## Computed density and volume per atom of crystals of three elements

For 11 crystals of three elements, the table reports density and volume per atom. All entries come from HSE06 calculations run in the unnamed plane-wave code.

| crystal | structure | density (g/cm³) | volume per atom (Å³) |
|---|---|---|---|
| BaPd4O8 | R-3m | 5.509 | 16.02 |
| Ca3GeO | Pm-3m | 3.305 | 20.99 |
| IrWO4 | Cmmm | 11.166 | 10.91 |
| Ti3Al2W | P4/mmm | 6.595 | 16.01 |
| CaPbF4 | P4/mmm | 5.746 | 15.57 |
| Nb2Cr3Mo | R-3m | 8.416 | 14.40 |
| SrPdAs | P6_3/mmc | 6.272 | 23.74 |
| GaMo2C | P6_3/mmc | 8.703 | 13.05 |
| Zr3AlN | Cmcm | 6.032 | 17.33 |
| WMoSi4 | P4/mmm | 8.161 | 13.30 |
| ZrTiO2 | P321 | 6.186 | 11.48 |

Crystals with a larger volume per atom mostly have a lower density, though there are exceptions. Consider Nb2Cr3Mo and ZrTiO2. Although the volume per atom of Nb2Cr3Mo is larger (14.40 Å³ against 11.48 Å³), its density is higher: 8.416 g/cm³ against 6.186 g/cm³. Heavier atoms explain why Nb2Cr3Mo is denser than ZrTiO2 while having the larger volume per atom. The mean atomic mass is 73 u for Nb2Cr3Mo and 43 u for ZrTiO2, and density is this mass divided by the volume per atom. Also against the trend: SrPdAs has a larger volume per atom than BaPd4O8 (23.74 Å³ vs. 16.02 Å³) but a higher density (6.272 g/cm³ vs. 5.509 g/cm³). Mean atomic mass decides the case of SrPdAs and BaPd4O8: 90 u against 53 u. With density equal to mean atomic mass over volume per atom, this is enough to make SrPdAs the denser crystal despite its larger volume per atom. Among all entries, SrPdAs shows the largest volume per atom (23.74 Å³) and IrWO4 the smallest (10.91 Å³).